## Density of states near the Fermi level and work function across films with (10-10) faces

The table lists density of states near the Fermi level and work function for 13 films with (10-10) faces, calculated with PBE in Quantum ESPRESSO. Before the calculations, each structure was relaxed with PBEsol.

```
crystal          crystal structure                     film  DOS within 0.2 eV of the Fermi level (states/eV per atom)  work function (eV)
TaN(10-10)                       –   8 Å, Ta at the surface                                                       0.37                 4.3
Zr2HfN3(10-10)               P-3m1                   11.1 Å                                                       0.37                 3.8
Ti(10-10)                        –  10 Å, Ti at the surface                                                       1.61                 3.9
Ta2WCN2(10-10)                   –    9 Å, C at the surface                                                       0.47                 4.6
Ti3Al(10-10)                     –  10 Å, Al at the surface                                                       1.26                 4.6
IrSn(10-10)              NiAs type                   13.8 Å                                                       0.45                 4.4
BaCaMg4(10-10)                   –  11 Å, Ba at the surface                                                       0.90                 2.5
ZnNiTe2(10-10)               P-3m1                   11.0 Å                                                       0.64                 4.7
YSc2N3(10-10)                P-3m1                    5.6 Å                                                       0.48                 3.7
Ta2GaC(10-10)                    –   8 Å, Ga at the surface                                                       0.58                 4.3
Zr2NbN3(10-10)               P-3m1                   11.0 Å                                                       0.46                 3.8
AlIr2Si2(10-10)              P-3m1                   10.7 Å                                                       0.38                 4.9
Ti3Nb(10-10)                     –  10 Å, Nb at the surface                                                       1.69                 4.7
```

There is no evident relation between the density of states near the Fermi level and the work function among the crystals listed. The work function ranges from 2.5 eV for BaCaMg4(10-10) to 4.9 eV for AlIr2Si2(10-10).